### Crystals of space group C2: computed band gap and formation energy

Using GPAW at the PBEsol level, we obtain the band gap and formation energy of 12 crystals of space group C2, listed in the table. The formula fixes the mean atomic mass, so this column is not a calculated result.

| crystal | band gap (eV) | mean atomic mass (u) | formation energy (eV/atom) |
|---|---|---|---|
| CoCu | 0.0 | 61 | 0.1503 |
| Al3Ga2Sb5 | 0.9 | 83 | -0.1274 |
| CdSn2TeSe2 | 0.0 | 106 | -0.3709 |
| Ba4Si7Ge | 0.0 | 68 | -0.4124 |
| AlGaCu2Se2S2 | 0.9 | 56 | -0.6205 |
| Na6HS2Cl | 2.6 | 24 | -0.9157 |
| CsRbSnI3Br3 | 0.3 | 106 | -1.2519 |
| Zr2Hf2TiAlN6 | 0.0 | 58 | -1.7310 |
| CdSi2PbO7 | 1.3 | 44 | -1.9619 |
| Ge3SnF8 | 3.6 | 41 | -2.1190 |
| CdSi2GeO7 | 3.1 | 32 | -2.1534 |
| CdSi2SnO7 | 2.7 | 36 | -2.1990 |

Sorting by formation energy, we find that the band gap mostly falls as the formation energy rises. A comparison of Al3Ga2Sb5 and Zr2Hf2TiAlN6 runs against this tendency. Al3Ga2Sb5 has the higher formation energy of the two (-0.1274 eV/atom against -1.7310 eV/atom), while its band gap (0.9 eV) is larger than that of Zr2Hf2TiAlN6 (0.0 eV).